Each row is one of 7 crystals that contain carbon. The columns hold density of states near the Fermi level and Fermi velocity. The values come from BLYP calculations run in Quantum ESPRESSO.

```
crystal,DOS within 0.2 eV of the Fermi level (states/eV per atom),mean Fermi velocity (×10⁵ m/s)
TiC (rock salt),0.2,5.6
TaC (P6_3/mmc),0.4,6.0
NbC (P6_3/mmc),0.5,5.6
Ta2CN (P-6m2),0.5,3.8
AlC (P6_3/mmc),0.6,4.9
Nb2CN (Pmm2),0.6,3.5
VC (P6_3/mmc),0.7,3.5
```

Where the Fermi velocity is higher, the density of states near the Fermi level is usually lower. TaC and TiC are one exception to this. The Fermi velocity of TaC is higher (6.0 ×10⁵ m/s against 5.6 ×10⁵ m/s). Its density of states near the Fermi level is higher (0.4 states/eV per atom against 0.2 states/eV per atom). In VC 3.5 ×10⁵ m/s, NbC 5.6 ×10⁵ m/s, TaC 6.0 ×10⁵ m/s, one element goes down its group of the periodic table. The Fermi velocity increases steadily along the series.